For 10 point defects in crystals that contain nitrogen, the maximum shift of a host atom and outward shift of the neighbours were calculated with PET-OMat-S using UPET 0.3.1, and the values are given below.

\begin{tabular}{lrrrr}
\hline
crystal & crystal structure & defect & max. shift of a host atom (Å) & mean outward shift of neighbours (Å) \\
\hline
BaSi6N8O & Imm2 & Si vacancy (next to 4 N), cell of 31 atoms & 0.43 & 0.22 \\
Sc5Al3N8 & C2/m & Al vacancy (site 2 of 2), cell of 31 atoms & 0.16 & 0.15 \\
Sc6InN7 & Immm & Sc vacancy (site 3 of 3), cell of 27 atoms & 0.16 & 0.15 \\
NbMoN2 & P-6m2 & Nb vacancy, cell of 35 atoms & 0.09 & 0.09 \\
Ti3WN4 & P-3m1 & Ti vacancy (site 2 of 2), cell of 31 atoms & 0.21 & 0.08 \\
NbW2CN2 & P-6m2 & W vacancy, cell of 23 atoms & 0.09 & 0.07 \\
TaMoN2 & P-3m1 & Mo vacancy, cell of 35 atoms & 0.18 & 0.06 \\
Hf3Nb2CN4 & R-3m & N vacancy (next to 3 Hf and 3 Nb), cell of 39 atoms & 0.07 & 0.01 \\
Ge3N4 & P31c & N vacancy (site 4 of 4), cell of 27 atoms & 0.08 & -0.08 \\
ScAl3N4 & Pm-3m & Al-on-Sc antisite, cell of 32 atoms & 0.08 & -0.08 \\
\hline
\end{tabular}

A tendency is seen for the maximum shift of a host atom to rise with the outward shift of the neighbours: a larger outward shift of the neighbours mostly goes with a larger maximum shift of a host atom. Against the trend, a larger outward shift of the neighbours is found for the Nb vacancy in NbMoN2 than for the Mo vacancy in TaMoN2 (0.09 Å and 0.06 Å), whereas the maximum shift of a host atom of the Nb vacancy in NbMoN2 is smaller: 0.09 Å, compared with 0.18 Å. A further exception is found for the Al vacancy in Sc5Al3N8 and the Ti vacancy in Ti3WN4: the outward shift of the neighbours of the Al vacancy in Sc5Al3N8 is larger (0.15 Å against 0.08 Å), yet its maximum shift of a host atom is smaller (0.16 Å against 0.21 Å). The smallest maximum shift of a host atom was calculated for the N vacancy in Hf3Nb2CN4 and the largest for the Si vacancy in BaSi6N8O, with values of 0.07 Å and 0.43 Å respectively.